Sheets that contain indium, band gap and layer spacing

Table of band gap and layer spacing for 8 sheets that contain indium. The calculations were done in Quantum ESPRESSO with PBE+D3(BJ).

```json
[
  {"crystal": "In2S3", "form": "3 layers", "band gap (eV)": 0.69, "layer spacing (Å)": 8.9509},
  {"crystal": "In4Se3S", "form": "2 layers", "band gap (eV)": 1.17, "layer spacing (Å)": 8.2751},
  {"crystal": "GaInSe2", "form": "parallel, Se over Ga", "band gap (eV)": 1.00, "layer spacing (Å)": 8.1591},
  {"crystal": "GaInS2", "form": "parallel, S over Ga", "band gap (eV)": 1.41, "layer spacing (Å)": 7.9201},
  {"crystal": "InPN2", "form": "parallel, N over N", "band gap (eV)": 0.00, "layer spacing (Å)": 7.1241},
  {"crystal": "InCuP2Se6", "form": "2 layers", "band gap (eV)": 0.79, "layer spacing (Å)": 6.4088},
  {"crystal": "InCuTe2", "form": "3 layers", "band gap (eV)": 0.25, "layer spacing (Å)": 5.9541},
  {"crystal": "InSe", "form": "4 layers", "band gap (eV)": 1.23, "layer spacing (Å)": 4.4214}
]
```

We see no clear connection between band gap and layer spacing for these crystals. Of all crystals in the table, GaInS2 has the largest band gap (1.41 eV) and InPN2 the smallest band gap (0.00 eV). Splitting the table: the 4 crystals that contain selenium average 1.05 eV in band gap, the rest 0.59 eV.